Density and volume per atom of crystals that contain germanium

Calculated data: density and volume per atom of 8 crystals that contain germanium. Method: PBE. Program: VASP. The mean atomic mass is not a calculated result. It follows from the formula.

| crystal | structure | mean atomic mass (u) | density (g/cm³) | volume per atom (Å³) |
|---|---|---|---|---|
| Ge3PbTe4 | Cmmm | 117 | 6.645 | 29.2 |
| VW2Ge6 | C2/m | 95 | 10.320 | 15.3 |
| HfFe6Ge6 | P6/mmm | 73 | 8.822 | 13.8 |
| Na2Ni3Pd3Ge4 | P6/mmm | 69 | 6.864 | 16.8 |
| Si4Ge3Sn | Pm-3m | 56 | 4.841 | 19.2 |
| Si7Ge9 | P3m1 | 53 | 3.985 | 22.1 |
| Cu2GeSnO4 | P-3m1 | 48 | 5.486 | 14.5 |
| Mg2Zn2GeO5 | R3m | 33 | 4.210 | 13.1 |

Density ranges from 3.985 g/cm³ for Si7Ge9 to 10.320 g/cm³ for VW2Ge6. The mean atomic mass follows the density in most cases. A higher density tends to mean a higher mean atomic mass.

Compare HfFe6Ge6 with Ge3PbTe4. HfFe6Ge6 has the higher density (8.822 g/cm³ against 6.645 g/cm³), but its mean atomic mass is lower (73 u against 117 u). Ge3PbTe4: heavier atoms than HfFe6Ge6, yet less dense. Cause: volume per atom 29.2 Å³ against 13.8 Å³. Measured volumes are usually slightly smaller than those from PBE. The densities here are therefore slightly low.